Density, volume per atom and minimum direct gap across crystals that contain silicon

Here we turn to 10 crystals that contain silicon. Their density, volume per atom and minimum direct gap, as calculated with LDA in SIESTA 5.4.2, are listed in the table that follows.

| crystal | structure | density (g/cm³) | volume per atom (Å³) | minimum direct gap (eV) |
|---|---|---|---|---|
| Si2Ge | I4_1/amd | 3.5 | 20.657 | 0.382 |
| SiSe2 | CdI2 type | 5.0 | 20.654 | 1.220 |
| TiSiO4 | P-6m2 | 1.9 | 20.241 | 3.995 |
| SnSiO4 | P321 | 3.0 | 19.192 | 2.054 |
| ScAuSi | half-Heusler | 8.0 | 18.663 | 1.688 |
| TiSi2O6 | C222 | 2.4 | 15.275 | 4.373 |
| TiSiC2 | P6_3mc | 3.6 | 11.447 | 1.147 |
| GeSiC2 | P3m1 | 4.7 | 11.016 | 3.064 |
| Hf2SiGeO8 | I-4 | 8.4 | 9.695 | 4.553 |
| Li2SiO3 | Cmc2_1 | 2.6 | 9.428 | 5.788 |

The volume per atom ranges from 9.428 Å³ for Li2SiO3 up to 20.657 Å³ for Si2Ge. The table suggests that the minimum direct gap generally runs against the volume per atom: crystals whose volume per atom is larger mostly have a minimum direct gap that is smaller. TiSiO4 is one case that doesn't fit. Its volume per atom of 20.241 Å³ is larger than the 11.447 Å³ of TiSiC2. Its minimum direct gap of 3.995 eV is larger than the 1.147 eV of TiSiC2.